**Calculated lattice parameter a and c-axis product of resistivity and mean free path for a set of crystals of the WC type**

The table lists the lattice parameter a and c-axis product of resistivity and mean free path of 7 crystals of the WC type, calculated at the PBEsol level with Quantum ESPRESSO.

| crystal | a (Å) | c-axis product of resistivity and mean free path (×10⁻¹⁶ Ω m²) |
|---|---|---|
| InPd | 3.1552 | 8.57 |
| TaC | 3.0220 | 9.82 |
| IrRu | 2.7056 | 4.77 |
| RhRu | 2.6894 | 5.11 |
| NiPd | 2.6596 | 4.74 |
| CoRu | 2.6087 | 6.02 |
| FeNi | 2.4720 | 8.59 |

Among the crystals considered, TaC has the largest c-axis product of resistivity and mean free path (9.82 ×10⁻¹⁶ Ω m²), while NiPd has the smallest (4.74 ×10⁻¹⁶ Ω m²). No consistent trend connects the c-axis product of resistivity and mean free path with the lattice parameter a in the present data. The 3 crystals that contain ruthenium have a mean c-axis product of resistivity and mean free path of 5.30 ×10⁻¹⁶ Ω m², compared with 7.93 ×10⁻¹⁶ Ω m² for the remaining entries.